Calculated change in volume per atom and distance to the site's neighbours for point defects in crystals that contain boron

I ran PBEsol calculations in GPAW for 13 point defects in crystals that contain boron, and the table collects the resulting change in volume per atom and distance to the site's neighbours.

| crystal | crystal structure | defect | change in volume (%) | mean distance to neighbours (Å) |
|---|---|---|---|---|
| B6O | R-3m | 25% N | 0.44 | 1.4661 |
| CaB6 | Pm-3m | Sr-doped, cell of 28 atoms | 0.87 | 3.0462 |
| YNi2B2C | I4/mmm | 25% Au | 7.04 | 2.2768 |
| AlBAsN | Cm | 25% Sn, −1.5% biaxial strain in the (10-10) plane | 1.76 | 2.1815 |
| BaAlBO3F2 | P-62c | 16.7% La | -1.05 | 2.8053 |
| B6PN5 | P31m | 25% C | -2.94 | 1.6124 |
| YB2C2 | P4/mbm | S-doped, cell of 40 atoms | 2.33 | 1.7608 |
| SrB6 | Pm-3m | Na-doped, cell of 56 atoms | -0.20 | 3.0646 |
| B3SbAs2 | P3m1 | Sn-doped, cell of 24 atoms | 2.12 | 2.2328 |
| CaB2S4 | Cccm | Sc-doped, cell of 42 atoms | -2.17 | 2.7978 |
| B2PN | R3m | Se-doped, cell of 28 atoms | 1.18 | 1.9825 |
| BP | Imm2 | Ge-doped, −1.2% biaxial strain in the (110) plane, cell of 32 atoms | 0.49 | 2.0418 |
| ReB2 | P6_3/mmc | 25% P | 12.46 | 2.0104 |

If I sort the table by change in volume per atom, ReB2 with 25% P comes out on top at 12.46 % and B6PN5 with 25% C at the bottom at -2.94 %. Here the distance to the site's neighbours and the change in volume per atom appear to go their own ways.